### Calculated bulk modulus, volume per atom and Young's modulus for crystals of two elements

This memo reports bulk modulus, volume per atom and Young's modulus for 14 crystals of two elements. All values come from MEAM calculations in LAMMPS 22 Jul 2025.

<table>
<tr><th>crystal</th><th>structure</th><th>bulk modulus (GPa)</th><th>volume per atom (Å³)</th><th>Young's modulus (GPa)</th></tr>
<tr><td>Co3Pd2</td><td>R-3m</td><td>250.47</td><td>12.740</td><td>251.59</td></tr>
<tr><td>Co7Ni</td><td>Fm-3m</td><td>210.19</td><td>11.025</td><td>242.62</td></tr>
<tr><td>Co7Ni2</td><td>P-31m</td><td>206.53</td><td>11.027</td><td>231.26</td></tr>
<tr><td>FeCo8</td><td>I4/mmm</td><td>202.47</td><td>11.174</td><td>221.49</td></tr>
<tr><td>FeCo3</td><td>Fm-3m</td><td>213.89</td><td>11.288</td><td>205.80</td></tr>
<tr><td>MnFe3</td><td>Cmmm</td><td>164.52</td><td>11.852</td><td>200.05</td></tr>
<tr><td>CoPt</td><td>WC type</td><td>243.72</td><td>13.632</td><td>200.02</td></tr>
<tr><td>Co2Cu</td><td>CdI2 type</td><td>193.21</td><td>11.391</td><td>187.94</td></tr>
<tr><td>CrCo3</td><td>R-3m</td><td>205.29</td><td>11.206</td><td>177.53</td></tr>
<tr><td>CoCu</td><td>P4/nmm</td><td>152.05</td><td>11.587</td><td>159.57</td></tr>
<tr><td>Ni2Pd</td><td>P6_3/mmc</td><td>174.89</td><td>12.776</td><td>147.23</td></tr>
<tr><td>MnCo</td><td>CsCl type</td><td>176.80</td><td>11.384</td><td>91.78</td></tr>
<tr><td>ZrAg</td><td>R-3m</td><td>95.07</td><td>20.349</td><td>90.76</td></tr>
<tr><td>ZrAg</td><td>CsCl type</td><td>107.66</td><td>20.167</td><td>83.39</td></tr>
</table>

- At 250.47 GPa, the bulk modulus of Co3Pd2 is the highest in the set. ZrAg (R-3m) has the lowest, 95.07 GPa.
- Crystals with a higher Young's modulus mostly have a higher bulk modulus as well.
- One exception is Co7Ni2 compared with CoPt. Its Young's modulus is higher (231.26 GPa against 200.02 GPa), while its bulk modulus is lower (206.53 GPa against 243.72 GPa).
- MnFe3 also breaks the pattern. It has the higher Young's modulus (200.05 GPa against 177.53 GPa for CrCo3), yet its bulk modulus is lower (164.52 GPa against 205.29 GPa).